Crystals of three elements: volumes per atom

This table gives calculated volumes per atom for 15 crystals of three elements. The calculations used PBE and were run in VASP. No calculation was needed for the mean atomic mass. It is fixed by each formula.

```
crystal	volume per atom (Å³)	mean atomic mass (u)
In2SnTe2 (P6mm)	32.2	120.71
RbGa3Te2 (P6/mmm)	31.1	91.64
ZnCd2Te3 (R-3m)	28.9	112.17
CdHg5Te6 (P4/mmm)	28.9	156.75
LiTaBr4 (P6/mmm)	24.6	84.58
MgGeSe3 (R-3c)	23.4	66.77
MgCd2Se3 (P-3m1)	22.8	81.01
Mg3BeS (R3)	22.0	22.80
LaYN2 (P6mm)	19.5	63.96
Be2CdS (P-4m2)	17.3	40.62
Be3CdS4 (P-4m2)	17.0	33.46
HgRu2Ge2 (I4/mmm)	17.0	109.60
Ta3BN3 (Pm-3m)	11.8	85.10
Mg2SnO3 (R-3m)	11.8	35.89
Li4BH (P-3m1)	11.5	6.60
```

By volume per atom, In2SnTe2 comes out on top with 32.2 Å³ and Li4BH at the bottom with 11.5 Å³. Crystals with a larger volume per atom tend to have a higher mean atomic mass as well. Mg3BeS and Ta3BN3 run the other way. The volume per atom of Mg3BeS, at 22.0 Å³, is larger than the 11.8 Å³ of Ta3BN3, yet the mean atomic mass of Mg3BeS is lower, at 22.80 u against 85.10 u. The 4 crystals that contain tellurium have a mean volume per atom of 30.3 Å³, the rest one of 18.1 Å³. The volume per atom of Be2CdS (17.3 Å³) is close to that of HgRu2Ge2 (17.0 Å³). Their mean atomic mass, however, differs clearly, at 40.62 u against 109.60 u.